**Defect formation energy, maximum shift of a host atom and outward shift of the neighbours of point defects in crystals that contain selenium**

The table below lists the defect formation energy, maximum shift of a host atom and outward shift of the neighbours of 7 point defects in crystals that contain selenium, as calculated with PBE+D3(BJ) in GPAW 26.7.0.

```json
[
  {"crystal": "WMoSe2S2", "crystal structure": "P3m1", "defect": "W-on-Mo antisite (next to 6 Se), cell of 36 atoms", "defect formation energy (eV)": 0.36, "max. shift of a host atom (Å)": 0.005, "mean outward shift of neighbours (Å)": 0.00},
  {"crystal": "ZrHfSe2S2", "crystal structure": "P-3m1", "defect": "Zr-on-Hf antisite, cell of 24 atoms", "defect formation energy (eV)": -0.03, "max. shift of a host atom (Å)": 0.012, "mean outward shift of neighbours (Å)": 0.01},
  {"crystal": "W2SeS3", "crystal structure": "P-3m1", "defect": "Se-on-S antisite (site 2 of 3), cell of 36 atoms", "defect formation energy (eV)": 0.59, "max. shift of a host atom (Å)": 0.044, "mean outward shift of neighbours (Å)": 0.04},
  {"crystal": "NbW3Se4S4", "crystal structure": "Pm", "defect": "Se vacancy (site 1 of 4), cell of 23 atoms", "defect formation energy (eV)": 3.20, "max. shift of a host atom (Å)": 0.104, "mean outward shift of neighbours (Å)": -0.07},
  {"crystal": "HfTeSe", "crystal structure": "P3m1", "defect": "Te vacancy, cell of 26 atoms", "defect formation energy (eV)": 2.80, "max. shift of a host atom (Å)": 0.287, "mean outward shift of neighbours (Å)": 0.28},
  {"crystal": "Nb2Se3S", "crystal structure": "P3m1", "defect": "Se vacancy (site 1 of 3), cell of 23 atoms", "defect formation energy (eV)": 2.47, "max. shift of a host atom (Å)": 0.368, "mean outward shift of neighbours (Å)": 0.18},
  {"crystal": "Ga2In2SeS3", "crystal structure": "P3m1", "defect": "Ga vacancy (site 1 of 2), +1.5% biaxial strain in the (0001) plane, cell of 31 atoms", "defect formation energy (eV)": 2.97, "max. shift of a host atom (Å)": 1.047, "mean outward shift of neighbours (Å)": 0.15}
]
```

The table shows a broad tendency for the maximum shift of a host atom to follow the defect formation energy: where the defect formation energy is higher, the maximum shift of a host atom is usually larger too. The Se vacancy in NbW3Se4S4 departs from this tendency. Its defect formation energy is higher than that of the Se vacancy in Nb2Se3S (3.20 eV against 2.47 eV), yet its maximum shift of a host atom is smaller (0.104 Å against 0.368 Å). Of the crystals listed, the Se vacancy in NbW3Se4S4 has the highest defect formation energy, at 3.20 eV, and the Zr-on-Hf antisite in ZrHfSe2S2 the lowest defect formation energy, at −0.03 eV.

Only neutral defects are treated here, and their energies are referenced to the pure elements with which atoms are exchanged.